VASP was used with PBEsol to calculate the mean nearest-neighbour distance and formation energy of 9 crystals of space group Imm2. The table gives the results. The mean atomic mass comes from the formula alone. No calculation is needed for it.

| crystal | mean nearest-neighbour distance (Å) | formation energy (eV/atom) | mean atomic mass (u) |
|---|---|---|---|
| SrCaBi | 3.31 | −0.78 | 112.2 |
| Ga2SeS2 | 2.32 | −0.63 | 56.5 |
| BaAl2Ga2 | 2.79 | −0.36 | 66.1 |
| GaSbTe2S | 2.82 | −0.08 | 95.7 |
| Al3Sb2As4P | 2.50 | −0.01 | 65.5 |
| Mg3Sc | 3.11 | 0.02 | 29.5 |
| Ga2MoB2 | 2.03 | 0.11 | 51.4 |
| In2MoB2 | 2.11 | 0.39 | 69.4 |
| Tl2MoB2 | 2.11 | 0.64 | 105.3 |

Crystals with a higher formation energy mostly have a smaller mean nearest-neighbour distance. Mg3Sc and Ga2SeS2 break the tendency. With 0.02 eV/atom, the formation energy of Mg3Sc is higher than the −0.63 eV/atom of Ga2SeS2. Its mean nearest-neighbour distance, 3.11 Å, is larger than the 2.32 Å of Ga2SeS2. In formation energy, Tl2MoB2 leads the table with 0.64 eV/atom. SrCaBi comes last with −0.78 eV/atom.